# Calculated volume per atom and formation energy for crystals that contain tellurium

For 17 crystals that contain tellurium, the volume per atom and formation energy were calculated with LDA in VASP and are given in the table. Values of the mean atomic mass derive from the formula rather than from the calculations. Compared with measurement, volumes are usually slightly underestimated by LDA, and densities slightly overestimated.

```
crystal	mean atomic mass (u)	volume per atom (Å³)	formation energy (eV/atom)
Sr2MgTeO6 (P4/mmm)	42	12.5	-2.50
Rb2TeBr3Cl3 (Fmm2)	72	29.3	-1.41
TeSeO6 (R-3)	38	10.3	-0.92
Na2TeH2O (Pm)	32	17.4	-0.90
NbTeSe (R3m)	100	23.1	-0.66
Zn6Te3Se2S (P31m)	80	23.8	-0.52
Ga4TeSe2S (P3m1)	75	24.0	-0.49
Mg2CdHg2Te5 (I-4m2)	120	33.1	-0.45
Zn2Cd4Te4SeS (C2)	100	28.4	-0.43
SnPb4Te2S3 (I4mm)	130	27.9	-0.43
Cd2Hg2Te2SeS (Pmm2)	124	29.6	-0.30
HgZnTe2 (P-4m2)	130	30.2	-0.25
GaIn3Te4 (I-42m)	116	28.5	-0.24
GeBi2Sb2Te7 (P-3m1)	136	30.6	-0.15
GaSb3Te5Se (Pm)	115	28.7	-0.15
GeBi2Te2Se2 (I-4m2)	129	28.5	-0.12
GaAuTe2 (P3m1)	130	29.5	-0.08
```

A tendency is seen for the mean atomic mass to be higher in crystals whose volume per atom is larger. Rb2TeBr3Cl3 does not follow this tendency. Compared with SnPb4Te2S3, it has the larger volume per atom (29.3 Å³ against 27.9 Å³), but the lower mean atomic mass (72 u against 130 u). Despite almost equal values of volume per atom, 29.3 Å³ for Rb2TeBr3Cl3 and 29.5 Å³ for GaAuTe2, the mean atomic mass is 72 u for the one and 130 u for the other.